# Calculated density and mean nearest-neighbour distance for crystals of space group P4/m

Listed below are 9 crystals of space group P4/m. Their density and mean nearest-neighbour distance were calculated in VASP 6.6.1 with PBE. The mean atomic mass is not a calculated result. It follows from the formula.

```
crystal    mean atomic mass (u)  density (g/cm³)  mean nearest-neighbour distance (Å)
LiAg2SbI6                   111            4.773                                 3.00
GaCd4Ni5                     81            9.114                                 2.58
LiAu2SbI6                   128            5.543                                 2.97
Li2BiSbO6                    44            5.875                                 2.09
Sr2HfPbO6                    66            7.479                                 2.20
Sr2NbSnO6                    48            5.590                                 2.14
LiCu2SbI6                   102            4.420                                 2.97
Y4InPd4Bi                   111            8.059                                 2.88
Li2SnPbI6                   110            4.079                                 3.22
```

Crystals with a larger mean nearest-neighbour distance mostly have a higher mean atomic mass. Against the trend, Li2SnPbI6 has a larger mean nearest-neighbour distance than LiAu2SbI6, 3.22 Å against 2.97 Å, while its mean atomic mass of 110 u is lower than the 128 u of LiAu2SbI6. Mean nearest-neighbour distance ranges from 2.09 Å for Li2BiSbO6 to 3.22 Å for Li2SnPbI6. Going down the group in LiCu2SbI6 2.97 Å, LiAg2SbI6 3.00 Å, LiAu2SbI6 2.97 Å, mean nearest-neighbour distance changes without a steady direction.